For 9 crystals of space group Pm-3m, the density and volume per atom listed here come from calculations with revPBE+U, carried out in VASP.

| crystal | density (g/cm³) | volume per atom (Å³) |
|---|---|---|
| SrB6 | 3.36 | 10.753 |
| Mg3ZnO4 | 4.32 | 9.709 |
| LaB6 | 4.65 | 10.387 |
| CeB6 | 4.80 | 10.121 |
| EuB6 | 4.83 | 10.641 |
| YRh3C | 9.24 | 14.716 |
| DyRh3C | 10.88 | 14.755 |
| ErRh3C | 11.08 | 14.629 |
| LuRh3C | 11.46 | 14.370 |

SrB6 has the lowest density in the table (3.36 g/cm³), and LuRh3C the highest (11.46 g/cm³). In most cases, the crystals with the higher density are also the ones with the larger volume per atom.

The trend does not always hold. CeB6 has a higher density than SrB6 (4.80 g/cm³ against 3.36 g/cm³), yet its volume per atom is smaller: 10.121 Å³ compared with 10.753 Å³. To get the density, one divides the mean atomic mass by the volume per atom. For masses in u and volumes in Å³, multiplying that ratio by 1.6605 gives g/cm³.